Table of electron affinity, ionisation energy and band gap for films with (0001) faces

Calculations with PBEsol in Quantum ESPRESSO yield the electron affinity, ionisation energy and band gap for 9 films with (0001) faces. These values make up the table.

```json
[
  {"crystal": "C(0001)", "crystal structure": "P6_3/mmc", "film": "4.1 Å, H-capped", "electron affinity (eV)": 1.077, "ionisation energy (eV)": 4.08, "band gap (eV)": 3.0},
  {"crystal": "La2O3(0001)", "crystal structure": "P-3m1", "film": "18.1 Å", "electron affinity (eV)": 1.610, "ionisation energy (eV)": 5.52, "band gap (eV)": 3.9},
  {"crystal": "Bi2O3(0001)", "crystal structure": "R-3c", "film": "6.9 Å", "electron affinity (eV)": 1.954, "ionisation energy (eV)": 4.05, "band gap (eV)": 2.1},
  {"crystal": "MgGeO3(0001)", "crystal structure": "R-3", "film": "13.8 Å", "electron affinity (eV)": 2.001, "ionisation energy (eV)": 5.82, "band gap (eV)": 3.8},
  {"crystal": "MgTiO3(0001)", "crystal structure": "–", "film": "9 Å, Mg at the surface", "electron affinity (eV)": 2.349, "ionisation energy (eV)": 6.03, "band gap (eV)": 3.7},
  {"crystal": "CaCd2Sb2(0001)", "crystal structure": "–", "film": "8 Å, Cd at the surface", "electron affinity (eV)": 3.520, "ionisation energy (eV)": 4.16, "band gap (eV)": 0.6},
  {"crystal": "Si(0001)", "crystal structure": "P6_3/mmc", "film": "15.8 Å, H-capped", "electron affinity (eV)": 3.947, "ionisation energy (eV)": 4.47, "band gap (eV)": 0.5},
  {"crystal": "Al2S3(0001)", "crystal structure": "R-3c", "film": "8.2 Å", "electron affinity (eV)": 4.671, "ionisation energy (eV)": 7.02, "band gap (eV)": 2.3},
  {"crystal": "GaIn3O6(0001)", "crystal structure": "–", "film": "10 Å, Ga at the surface", "electron affinity (eV)": 5.352, "ionisation energy (eV)": 7.09, "band gap (eV)": 1.7}
]
```

Crystals with a higher ionisation energy tend to have a larger electron affinity as well. One exception is La2O3(0001). Its ionisation energy of 5.52 eV exceeds the 4.16 eV of CaCd2Sb2(0001), but its electron affinity (1.610 eV) is smaller than that of CaCd2Sb2(0001) (3.520 eV). Of all crystals in the table, GaIn3O6(0001) has the highest ionisation energy, at 7.09 eV. The lowest ionisation energy belongs to Bi2O3(0001), at 4.05 eV.